This report covers 16 crystals that contain bismuth. Their density, minimum direct gap and mean nearest-neighbour distance were obtained from vdW-DF-cx calculations carried out with SIESTA 5.4.2. The mean atomic mass is not a calculated property here. It is taken straight from the composition given by the formula.

```
crystal	density (g/cm³)	minimum direct gap (eV)	mean nearest-neighbour distance (Å)	mean atomic mass (u)
LiNbAlBiO6 (Pm)	6.042	2.8	1.9583	43.2
ScAlBi2O6 (P4/mmm)	8.183	1.1	2.0680	58.6
SrBi2O6 (P-31m)	6.677	1.0	2.2129	66.8
NaBiS2 (R-3m)	5.087	1.6	2.8747	74.0
NaBiS2 (I4_1/amd)	5.190	0.9	2.8369	74.0
Cs2AgBiCl6 (Fm-3m)	4.225	2.7	2.8996	79.5
BiSbS3 (R3m)	5.693	0.3	2.7721	85.4
AgBiS2 (R-3m)	7.227	1.1	2.7712	95.2
Bi2S2O (P4/nmm)	7.504	0.9	2.5414	99.6
BiSeCl (P6_3mc)	6.084	1.2	2.8959	107.8
Ge2BiSbTe5 (R3m)	6.504	0.3	2.9871	123.8
GeBi2As2I2 (R-3m)	7.016	0.2	2.9957	127.7
GeBi2Sb2I2 (R-3m)	7.015	0.2	3.1097	141.1
BiSbTe3 (P2/m)	7.067	0.2	3.0722	142.7
Bi2Te2Se (R-3m)	7.587	0.2	3.0827	150.4
Bi3SbTe6 (R3m)	7.325	0.2	3.1116	151.4
```

If you compare two crystals from the table, the one with the larger mean nearest-neighbour distance usually also has the higher mean atomic mass. Compare NaBiS2 (R-3m) with Bi2S2O. Although NaBiS2 (R-3m) has a larger mean nearest-neighbour distance (2.8747 Å versus 2.5414 Å), its mean atomic mass is lower (74.0 u versus 99.6 u). In the mean nearest-neighbour distance column the two ends are Bi3SbTe6 and LiNbAlBiO6: Bi3SbTe6 has the largest mean nearest-neighbour distance with 3.1116 Å, and LiNbAlBiO6 the smallest mean nearest-neighbour distance with 1.9583 Å.